### Crystals that contain gold: calculated minimum direct gaps

The minimum direct gaps shown here for 7 crystals that contain gold were not measured but calculated, with r2SCAN as implemented in GPAW. The mean atomic mass given in the table was not a result of the calculations but followed directly from the chemical formula.

```json
[
  {"crystal": "ZnAu2O4", "structure": "I4_1/a", "minimum direct gap (eV)": 1.65, "mean atomic mass (u)": 75},
  {"crystal": "AuBS2", "structure": "P3m1", "minimum direct gap (eV)": 1.01, "mean atomic mass (u)": 68},
  {"crystal": "Au2S3", "structure": "Fdd2", "minimum direct gap (eV)": 0.26, "mean atomic mass (u)": 98},
  {"crystal": "CaAu2O4", "structure": "I4_1/a", "minimum direct gap (eV)": 2.01, "mean atomic mass (u)": 71},
  {"crystal": "Cs2AuSbCl6", "structure": "Fm-3m", "minimum direct gap (eV)": 1.67, "mean atomic mass (u)": 80},
  {"crystal": "BaAu2O4", "structure": "I4_1/a", "minimum direct gap (eV)": 1.85, "mean atomic mass (u)": 85},
  {"crystal": "SrAu2O4", "structure": "I4_1/a", "minimum direct gap (eV)": 1.94, "mean atomic mass (u)": 78}
]
```

No clear relation between the mean atomic mass and the minimum direct gap was evident in this table. In the series CaAu2O4 2.01 eV, SrAu2O4 1.94 eV, BaAu2O4 1.85 eV, where a single element was replaced by the next one down its group, the minimum direct gap fell at each step. Among these crystals, Au2S3 had the smallest minimum direct gap (0.26 eV) and CaAu2O4 the largest (2.01 eV).